Listed in this table are 10 crystals that contain selenium, together with their density, transverse speed of sound and shear modulus. All values were calculated with PET-OMAD-S using UPET 0.3.1.

```
crystal	structure	density (g/cm³)	transverse speed of sound (km/s)	shear modulus (GPa)
CdCu2SnSe4	Ama2	5.820	1.61	15
Ge3PbSe4	Pm-3m	6.526	2.09	29
Zn3CdSe4	P3m1	5.456	2.06	23
CaAl2Se4	I-4	3.841	1.90	14
Ge2TeSe	Pm	5.924	2.02	24
NbAg3Se4	Imm2	5.936	1.22	9
InSe	Pnnm	6.287	1.67	18
MgHgTeSe	R3m	5.874	1.34	11
ZnHg3Te2Se2	Cm	7.511	1.39	15
ScAlGaInSe6	R3	5.360	2.08	23
```

- At the upper end of the range in shear modulus stands Ge3PbSe4, with 29 GPa. At the lower end stands NbAg3Se4, with 9 GPa.
- Crystals with a higher transverse speed of sound tend, on the whole, to have a higher shear modulus as well.
- Compare CaAl2Se4 and CdCu2SnSe4: the transverse speed of sound is higher for CaAl2Se4 (1.90 km/s against 1.61 km/s), whereas the shear modulus of CaAl2Se4 is lower (14 GPa against 15 GPa). This does not follow the tendency.